## Band gap, density and mean nearest-neighbour distance in a set of crystals that contain zinc

The band gap, density and mean nearest-neighbour distance shown below were not measured but calculated, with PBEsol in VASP, for 8 crystals that contain zinc. The values of mean atomic mass are not outcomes of the calculations but follow from the formula of each crystal.

| crystal | structure | band gap (eV) | density (g/cm³) | mean nearest-neighbour distance (Å) | mean atomic mass (u) |
|---|---|---|---|---|---|
| KZn2BCl2O3 | R32 | 3.796 | 2.699 | 1.8958 | 33.28 |
| ZnCdO2 | Cm | 0.000 | 6.275 | 2.0247 | 52.45 |
| Sr6ZnRu2O12 | C2/m | 0.000 | 5.761 | 2.0948 | 46.92 |
| Zn2Cd2TeSe3 | P3m1 | 0.455 | 5.604 | 2.5303 | 90.01 |
| ZnIn2Te3Se | Cm | 0.546 | 5.709 | 2.5924 | 108.11 |
| Mn3Zn4Pt | Cmmm | 0.000 | 9.727 | 2.6123 | 77.68 |
| SrZn2Cu3 | P6/mmm | 0.000 | 6.922 | 2.6150 | 68.17 |
| ZnCdSn6Te8 | I4/mmm | 0.000 | 6.721 | 3.0221 | 119.43 |

The density and the band gap generally move in opposite directions here: where the density is higher, the band gap is usually smaller. Not every pair follows the trend, however. ZnIn2Te3Se has a higher density than Zn2Cd2TeSe3, with 5.709 g/cm³ compared with 5.604 g/cm³, but its band gap of 0.546 eV is larger than the 0.455 eV of Zn2Cd2TeSe3. Among the crystals listed, 3 contain oxygen. Their density averages 4.912 g/cm³, compared with 6.937 g/cm³ for the others.